**Overview of mean nearest-neighbour distance, formation energy, band gap and effective hole mass for crystals that contain oxygen**

This page gives calculated mean nearest-neighbour distance, formation energy, band gap and effective hole mass for 6 crystals that contain oxygen. The calculations were done in SIESTA at the PBEsol+D3 level.

```
crystal    structure  mean nearest-neighbour distance (Å)  formation energy (eV/atom)  band gap (eV)  hole mass (mₑ)
MgSn3O4         Amm2                                 2.12                       -1.62           0.71           0.873
MgZn2CdO4       Ima2                                 1.97                       -1.76           0.95           0.594
BaSrO4          I422                                 1.90                       -2.03           2.32           1.201
BaSrO4          Cmmm                                 1.86                       -2.16           2.43           2.608
LaB2BrO4         P-1                                 1.68                       -2.91           3.65           1.443
Lu2SO2          Ima2                                 2.28                       -3.17           2.21           1.639
```

On the whole, the formation energy and the effective hole mass move in opposite directions: a higher formation energy tends to come with a smaller effective hole mass. The trend breaks for MgSn3O4 and MgZn2CdO4. MgSn3O4 has a formation energy of -1.62 eV/atom and MgZn2CdO4 one of -1.76 eV/atom, yet the effective hole mass is 0.873 mₑ for MgSn3O4 and 0.594 mₑ for MgZn2CdO4, so larger for MgSn3O4. Of all crystals in the table, BaSrO4 (Cmmm) has the largest effective hole mass (2.608 mₑ) and MgZn2CdO4 the smallest effective hole mass (0.594 mₑ).